Listed below are the work function and density of states near the Fermi level of 7 films that contain zirconium, as calculated in CP2K with LDA. Prior to these calculations, the crystal structures were relaxed with r2SCAN.

\begin{tabular}{lrrrr}
\hline
crystal & crystal structure & film & work function (eV) & DOS within 0.2 eV of the Fermi level (states/eV per atom) \\
\hline
ZrO(10-11) & P-62m & 5.2 Å & 3.5 & 0.63 \\
Zr2Ni(101) & I4/mcm & 6.0 Å & 3.8 & 1.26 \\
Zr2Fe(101) & I4/mcm & 10.4 Å & 4.0 & 1.25 \\
Zr6GeBi2(10-10) & P-62m & 13.2 Å & 4.1 & 0.86 \\
ZrVC2(11-20) & R-3m & 4.7 Å & 4.2 & 0.54 \\
ZrB2(11-20) & P6/mmm & 7.9 Å & 4.3 & 0.44 \\
ZrAl3(100) & I4/mmm & 10.0 Å & 4.4 & 0.42 \\
\hline
\end{tabular}

The density of states near the Fermi level ranges from 0.42 states/eV per atom for ZrAl3(100) to 1.26 states/eV per atom for Zr2Ni(101). As a general tendency, rather than a rule, the crystals with a higher density of states near the Fermi level are those with a smaller work function. The tendency does not hold for Zr2Fe(101) and ZrO(10-11). The density of states near the Fermi level is 1.25 states/eV per atom for Zr2Fe(101) and 0.63 states/eV per atom for ZrO(10-11), but the work function of Zr2Fe(101), 4.0 eV, is larger than the 3.5 eV of ZrO(10-11).